Films with (110) faces that contain tin, calculated mean nearest-neighbour distance and work function

Calculated values (PBEsol, GPAW 26.7.0) of the mean nearest-neighbour distance and work function for 8 films with (110) faces that contain tin follow.

<table>
<tr><th>crystal</th><th>crystal structure</th><th>film</th><th>mean nearest-neighbour distance (Å)</th><th>work function (eV)</th></tr>
<tr><td>SiSn3(110)</td><td>I-42d</td><td>8.4 Å</td><td>2.7152</td><td>4.26</td></tr>
<tr><td>Fe3Sn(110)</td><td>Fm-3m</td><td>6.3 Å</td><td>2.5280</td><td>4.61</td></tr>
<tr><td>CuAu2Sn(110)</td><td>P4mm</td><td>5.0 Å</td><td>2.7163</td><td>4.80</td></tr>
<tr><td>Ge3Sn4(110)</td><td>C2/m</td><td>8.0 Å</td><td>2.7856</td><td>4.22</td></tr>
<tr><td>LuAuSn(110)</td><td>half-Heusler</td><td>9.3 Å</td><td>2.8025</td><td>4.05</td></tr>
<tr><td>SnSe(110)</td><td>rock salt</td><td>18.9 Å</td><td>2.8611</td><td>4.21</td></tr>
<tr><td>Sn(110)</td><td>I4_1/amd</td><td>6.2 Å</td><td>2.9716</td><td>4.16</td></tr>
<tr><td>CuSn4(110)</td><td>Ccce</td><td>5.5 Å</td><td>2.6601</td><td>4.35</td></tr>
</table>

Mean nearest-neighbour distance and work function tend to move in opposite directions in this table. CuAu2Sn(110) and CuSn4(110) do not fit. The mean nearest-neighbour distance is larger for CuAu2Sn(110) (2.7163 Å against 2.6601 Å), while the work function of CuAu2Sn(110) is larger (4.80 eV against 4.35 eV).